**Films that contain sulfur with their computed electron affinity, ionisation energy and minimum direct gap**

This entry collects 11 films that contain sulfur. For each one, the electron affinity, ionisation energy and minimum direct gap were calculated with HSE06@PBE, and the runs were done in GPAW. Structures were relaxed with r2SCAN first, and the properties were then calculated on those fixed structures with a different method.

```
crystal         crystal structure    film  electron affinity (eV)  ionisation energy (eV)  minimum direct gap (eV)
CdZnS2(11-20)                P3m1   5.9 Å                    3.57                     6.8                      3.3
SrS(110)                rock salt  16.9 Å                    1.66                     4.8                      3.2
Na4SeS(101)                P4/mmm  11.5 Å                    1.57                     4.7                      3.1
Mg4Se3S(11-20)              P-6m2  11.1 Å                    2.85                     5.9                      3.1
Cs2S3(100)                 Cmc2_1   7.6 Å                    2.04                     4.8                      2.7
Zn3TeSeS(100)                Imm2   6.1 Å                    3.43                     5.8                      2.4
Pb2SeS(100)                P4/nmm   4.2 Å                    2.98                     5.2                      2.4
CdHgS2(11-20)                 R3m   6.2 Å                    4.19                     6.3                      2.1
Cd3SeS2(110)               Cmc2_1  18.8 Å                    4.39                     6.5                      2.1
Cd3Se2S(010)               Cmc2_1  11.0 Å                    4.31                     6.4                      2.0
Pb7SeS6(100)                 C2/m   8.6 Å                    3.81                     5.0                      1.2
```

At 3.3 eV, CdZnS2(11-20) tops the table in minimum direct gap, while Pb7SeS6(100) sits at the bottom with 1.2 eV. As a rough rule in this set, the larger the electron affinity, the smaller the minimum direct gap, with some pairs breaking the pattern. A case that breaks the pattern is CdZnS2(11-20). Its electron affinity of 3.57 eV is larger than the 2.04 eV of Cs2S3(100), and yet its minimum direct gap, at 3.3 eV, is larger than the 2.7 eV of Cs2S3(100).